Calculated values of formation energy and volume per atom for a set of crystals of four elements

We ran PBEsol calculations in VASP for 19 crystals of four elements, and the table shows the resulting formation energy and volume per atom. Keep in mind that the mean atomic mass comes from the chemical formula, not from the calculations.

```
crystal                formation energy (eV/atom)  mean atomic mass (u)  volume per atom (Å³)
RbKPtI6 (F-43m)                           -0.9696                120.12                38.012
CsRbPb2Cl6 (P4/mmm)                       -1.5105                 84.55                35.250
Ba2TlPCl2 (P-6m2)                         -1.3833                 96.82                33.266
NbBiAs2I2 (Imm2)                          -0.2059                117.59                31.228
CsAg2BrCl2 (P2_1/m)                       -0.9625                 83.24                29.615
Zn2Pb2SeS3 (P3m1)                         -0.4937                 90.04                26.284
Al2GaIn5Sb8 (Cm)                           0.0094                104.49                25.210
Al4GaIn5P10 (Pm)                          -0.3424                 53.07                22.789
Ge3SnSe3S5 (Cm)                           -0.2433                 61.15                21.321
Cd2Ge2TeS3 (Pmmm)                         -0.2817                 74.23                21.309
Ga4InAg3S8 (P4/m)                         -0.4570                 60.86                20.175
In2AgAu11Sn2 (I4/mmm)                     -0.0803                171.35                18.174
TiCdSeO2 (P4/mmm)                         -1.6873                 54.25                15.474
BaSrZr2O6 (Cmmm)                          -3.3831                 50.34                14.320
Co2Ni2RuSi10 (R3m)                        -0.5053                 41.14                13.083
B4As2PN (R3m)                             -0.0112                 29.76                11.237
Mg3Zn3Al4N8 (C2)                          -0.7945                 27.17                11.182
HfNbV2O8 (Pmmm)                           -2.7668                 41.77                10.922
ZrHf2Ti2O10 (R3m)                         -3.3062                 46.93                10.048
```

The largest volume per atom in this set belongs to RbKPtI6 (38.012 Å³). The smallest belongs to ZrHf2Ti2O10 (10.048 Å³). There is a general trend in the table for the mean atomic mass to be higher where the volume per atom is larger. The trend does not hold for CsAg2BrCl2 and In2AgAu11Sn2. CsAg2BrCl2 has a larger volume per atom than In2AgAu11Sn2 (29.615 Å³ and 18.174 Å³). Its mean atomic mass of 83.24 u is still lower than the 171.35 u of In2AgAu11Sn2. If you split the table, the 3 crystals that contain chlorine come to a mean volume per atom of 32.710 Å³, compared with 19.423 Å³ for the rest.